# Mean nearest-neighbour distance, density and formation energy of crystals that contain molybdenum

The table below lists mean nearest-neighbour distance, density and formation energy for 13 crystals that contain molybdenum, all calculated with HSE06 in the unnamed code.

| crystal | mean nearest-neighbour distance (Å) | density (g/cm³) | formation energy (eV/atom) |
|---|---|---|---|
| NbMoSi4 (P4/mmm) | 2.615 | 6.02 | -0.5152 |
| V3MoN4 (P-6m2) | 2.063 | 7.29 | -1.0854 |
| TaWMo4 (Cmmm) | 2.725 | 13.08 | -0.1095 |
| Pt3Mo (I4/mmm) | 2.728 | 18.90 | -0.3082 |
| TiMoSi4 (F222) | 2.492 | 5.23 | -0.5387 |
| VMoSi4 (C2/m) | 2.553 | 5.58 | -0.4978 |
| Ti3MoSi2 (Fmm2) | 2.541 | 5.50 | -0.6864 |
| CrMoP2 (P-3m1) | 2.343 | 6.70 | -0.3805 |
| VMoGe4 (Cmmm) | 2.642 | 8.30 | -0.1513 |
| V3Mo (P4/mmm) | 2.603 | 7.61 | -0.0640 |
| Nb5WMo4 (P4/mmm) | 2.773 | 10.40 | -0.1198 |
| MoO3 (P4/ncc) | 1.776 | 4.26 | -1.8528 |
| TaMoCN (R3m) | 2.125 | 11.81 | -0.4753 |

Roughly speaking, density follows formation energy: a higher formation energy mostly goes with a higher density. Not every pair follows it. For V3Mo the formation energy is -0.0640 eV/atom and for Pt3Mo it is -0.3082 eV/atom, but the density of V3Mo (7.61 g/cm³) is lower than that of Pt3Mo (18.90 g/cm³). Same story for VMoSi4 versus V3MoN4. The formation energy of VMoSi4 is higher, -0.4978 eV/atom compared with -1.0854 eV/atom, but its density is lower, at 5.58 g/cm³ against 7.29 g/cm³ for V3MoN4. On average, the density is 5.58 g/cm³ for the 4 crystals that contain silicon and 9.82 g/cm³ for the others. Pt3Mo comes out with the highest density, 18.90 g/cm³. The lowest density belongs to MoO3, at 4.26 g/cm³.